# Computed mean nearest-neighbour distance and band gap for single layers

The values in the table below are the mean nearest-neighbour distance and band gap of 19 single layers, calculated with r2SCAN using the unnamed plane-wave code.

| crystal | mean nearest-neighbour distance (Å) | band gap (eV) |
|---|---|---|
| BAs | 1.94 | 1.0 |
| ReWS4 | 2.39 | 0.0 |
| AlGa7Te2Se2S4 | 2.39 | 2.0 |
| Nb2ReMoSeS7 | 2.43 | 0.0 |
| TaPtS4 | 2.43 | 0.0 |
| IrBr3 | 2.50 | 2.1 |
| AlGaTeSe | 2.52 | 2.2 |
| PtSnTeSe2S | 2.53 | 1.2 |
| WSe2 | 2.53 | 1.6 |
| TiTeS | 2.54 | 0.0 |
| NbCoTe2 | 2.54 | 0.0 |
| Mo4TeSe7 | 2.55 | 1.5 |
| WMo2Te3Se3 | 2.60 | 1.3 |
| Zr2TeSeS2 | 2.65 | 0.3 |
| Ta2NiTe5 | 2.65 | 0.0 |
| Ga2In2Te3Se | 2.66 | 1.8 |
| MgI2 | 2.75 | 4.3 |
| Sc3InTe5Se | 2.84 | 0.0 |
| Bi2Sb4Se9 | 2.84 | 0.8 |

Although the mean nearest-neighbour distance of Ta2NiTe5 (2.65 Å) is close to that of Ga2In2Te3Se (2.66 Å), the two crystals are quite far apart in band gap, with 0.0 eV against 1.8 eV. I looked for a link between the mean nearest-neighbour distance and the band gap, but within this table there is none that stands out.